Calculations with PBE+D3 in SIESTA 5.4.2 provide the surface energy, ionisation energy and band gap of 6 films that contain selenium, which are given in the table below.

```
crystal,crystal structure,film,surface energy (J/m²),ionisation energy (eV),band gap (eV)
MgZnSe2(11-20),R3m,6.2 Å,0.7,5.686,2.432
Cd4SeS3(010),Cm,10.6 Å,0.5,5.891,1.813
ZnSe(110),zinc blende,8.0 Å,0.6,5.856,2.071
ZnCdTeSe(11-20),R3m,4.3 Å,0.4,5.590,2.239
MgZn3CdSe5(11-20),R3m,6.1 Å,0.6,5.717,2.224
CdHgSeS(11-20),R3m,8.5 Å,0.4,5.760,1.217
```

The band gap and the ionisation energy tend to move in opposite directions: where the band gap is larger, the ionisation energy is usually lower. Not every pair follows this pattern. For MgZnSe2(11-20) the band gap is 2.432 eV and for ZnCdTeSe(11-20) it is 2.239 eV, so MgZnSe2(11-20) has the larger band gap, yet the ionisation energy of MgZnSe2(11-20), 5.686 eV, is higher than the 5.590 eV of ZnCdTeSe(11-20). The band gap ranges from 1.217 eV for CdHgSeS(11-20) to 2.432 eV for MgZnSe2(11-20).